# Computed values for crystals of space group R-3m: formation energy and shear modulus

Below are the formation energy and shear modulus of 9 crystals of space group R-3m. All values come from calculations with r2SCAN in the unnamed plane-wave code.

| crystal | formation energy (eV/atom) | shear modulus (GPa) |
|---|---|---|
| Ta2VB6 | -0.697 | 224.10 |
| HfNbB2 | -0.608 | 124.18 |
| La4Zr3HfO14 | -3.816 | 90.59 |
| CoNi2IrSi8 | -0.425 | 72.30 |
| KBiO2 | -1.367 | 40.70 |
| Ca3La3Pb2 | -0.468 | 23.74 |
| Li2HCl | -1.172 | 18.17 |
| SrNiCl6 | -1.370 | 9.13 |
| AlIn | 0.216 | 4.93 |

Sorting the crystals by shear modulus leaves the formation energy without any clear order, so the two appear unrelated in this set.